Table of volume per atom, density and formation energy for crystals that contain gold

We calculated the volume per atom, density and formation energy of 16 crystals that contain gold with PET-OMAD-S, using UPET, and list them in the following table.

| crystal | volume per atom (Å³) | density (g/cm³) | formation energy (eV/atom) |
|---|---|---|---|
| AgAu3Pd2 (C2/m) | 16.0 | 15.8 | -0.067 |
| AuIrGe2 (Pmn2_1) | 16.5 | 13.5 | -0.142 |
| Cu3Au3Sn2 (Amm2) | 16.6 | 12.8 | -0.025 |
| LuAuSn (P6_3mc) | 22.1 | 12.3 | -0.774 |
| InCu2Au (P-3m1) | 15.7 | 11.6 | 0.115 |
| NbAuN2 (R-3m) | 13.0 | 10.1 | -0.453 |
| In7Au4Sb (Amm2) | 23.6 | 10.1 | -0.212 |
| SrAu2As2 (P4/nmm) | 21.6 | 9.7 | -0.509 |
| In4AgAu2Sn3 (Amm2) | 22.8 | 9.6 | -0.015 |
| CaAuBi (half-Heusler) | 26.7 | 9.3 | -0.740 |
| Y3CuAu2 (P-3m1) | 21.7 | 9.2 | -0.650 |
| Y2AgAu (Heusler) | 22.5 | 8.9 | -0.607 |
| Mg2AgAu (Heusler) | 17.4 | 8.4 | -0.435 |
| Au2HgSiTe4 (I-42m) | 30.5 | 7.7 | 0.003 |
| Ag3AuHg4Te4I4 (Pm) | 33.2 | 7.3 | -0.189 |
| K2Zr2Au2PN3 (Fmm2) | 23.8 | 5.1 | -0.553 |

NbAuN2 sits at the bottom of the volume per atom range with 13.0 Å³, and Ag3AuHg4Te4I4 at the top with 33.2 Å³. Crystals with a higher density tend to have a smaller volume per atom. Exceptions exist. One is In7Au4Sb, whose density of 10.1 g/cm³ is higher than the 8.4 g/cm³ of Mg2AgAu, while its volume per atom of 23.6 Å³ is larger than the 17.4 Å³ of Mg2AgAu. Although In7Au4Sb has the larger volume per atom, its density exceeds that of Mg2AgAu. Its mean atomic mass of 142.8 u, compared with 88.4 u for Mg2AgAu, accounts for this. A further departure occurs for Cu3Au3Sn2 and NbAuN2: although Cu3Au3Sn2 has a higher density (12.8 g/cm³ versus 10.1 g/cm³), its volume per atom (16.6 Å³) is larger than that of NbAuN2 (13.0 Å³). Cu3Au3Sn2 has heavier atoms than NbAuN2, with 127.4 u on average against 79.5 u. That is why it is the denser crystal despite its larger volume per atom.